Calculated distance to the site's neighbours and change in volume per atom of point defects in crystals that contain arsenic

The table lists the distance to the site's neighbours and change in volume per atom of 8 point defects in crystals that contain arsenic, all calculated with GFN1-xTB in tblite.

```
crystal,crystal structure,defect,mean distance to neighbours (Å),change in volume (%)
Al4As3P,Pmm2,"Te-doped, cell of 32 atoms",2.625,3.232
Al3As2P,I-4m2,"Zn-doped, cell of 30 atoms",2.555,0.994
Al2Ga3As5,R3m,"Sb-doped, cell of 40 atoms",2.620,0.886
Al4AsP3,Pm,4.17% Ge,2.545,0.665
In4As3P,Pmm2,"8.33% S, +3.6% biaxial strain in the (001) plane",2.635,0.209
Ga6SbAs5,P31m,"Si-doped, cell of 36 atoms",2.381,-0.188
InAs,zinc blende,6.25% Si,2.315,-1.275
Al7As5P2,R3m,"Be-doped, cell of 42 atoms",2.301,-1.471
```

There is a tendency for the distance to the site's neighbours to be larger in crystals whose change in volume per atom is larger. Zn-doped Al3As2P and In4As3P with 8.33% S go against the tendency. With 0.994 % against 0.209 %, the change in volume per atom of Zn-doped Al3As2P is larger, while its distance to the site's neighbours, 2.555 Å, is smaller than that of In4As3P with 8.33% S, 2.635 Å. The largest distance to the site's neighbours belongs to In4As3P with 8.33% S (2.635 Å), the smallest distance to the site's neighbours to Be-doped Al7As5P2 (2.301 Å).